### Overview of maximum atomic spin moment and maximum gap near the Fermi level in point defects in crystals that contain zirconium

Below are the maximum atomic spin moment and maximum gap near the Fermi level of 7 point defects in crystals that contain zirconium. All values were calculated with PBE using GPAW. The crystal structures had been relaxed with PBEsol before these calculations.

| crystal | crystal structure | defect | max. spin moment of an atom (μB) | max. gap near the Fermi level (eV) |
|---|---|---|---|---|
| ZrHfGe2O8 | I-4m2 | Ge vacancy (site 2 of 2), cell of 35 atoms | 0.5 | 3.1 |
| ZrO2 | P4_2/nmc | Bi-doped, cell of 24 atoms | 0.2 | 2.9 |
| Zr3HfO8 | I-42m | Nb-doped, cell of 24 atoms | 0.7 | 3.3 |
| ZrHfO4 | I4_1/a | Ta-doped, cell of 24 atoms | 0.6 | 3.9 |
| K2ZrSb2S6 | P-3 | S-on-Sb antisite, cell of 33 atoms | 0.2 | 0.7 |
| Li4ZrO4 | Cmcm | 12.5% N | 0.3 | 3.0 |
| Zr2HfGeO8 | I-4 | N-doped, cell of 24 atoms | 0.3 | 2.6 |

Maximum atomic spin moment averages 0.5 μB among the 4 crystals that contain hafnium and 0.2 μB among the others. As a rule, a larger maximum gap near the Fermi level goes with a larger maximum atomic spin moment in this table, though not in every case. Against the tendency, Bi-doped ZrO2 has a larger maximum gap near the Fermi level than N-doped Zr2HfGeO8 (2.9 eV against 2.6 eV) and still a maximum atomic spin moment that is smaller, 0.2 μB against 0.3 μB.